Calculations with PBE in VASP gave the formation energy and net spin moment per atom of 11 crystals of space group P-6, which are collected in the table.

```
crystal      formation energy (eV/atom)  net moment per atom (μB)
Zr2Ni12P7                        −0.751                      0.00
Li2Ni12As7                       −0.360                      0.00
Li2Co12As7                       −0.296                      0.08
Sr2CuS3                          −1.095                      0.16
Li5Ni9P7                         −0.654                      0.00
Zr2Co12P7                        −0.806                      0.25
Ca2V12As4P3                      −0.642                      0.00
Na5Ni9As7                        −0.288                      0.00
Fe6AsP2                          −0.351                      1.02
Hf3Co2PtPb3                      −0.218                      0.00
Y2Co12As7                        −0.464                      0.28
```

The formation energy ranges from −1.095 eV/atom for Sr2CuS3 to −0.218 eV/atom for Hf3Co2PtPb3. The values of the formation energy and of the net spin moment per atom appear unrelated in this table. Of the crystals listed, 6 contain arsenic. Their mean formation energy is −0.400 eV/atom, while that of the others is −0.705 eV/atom.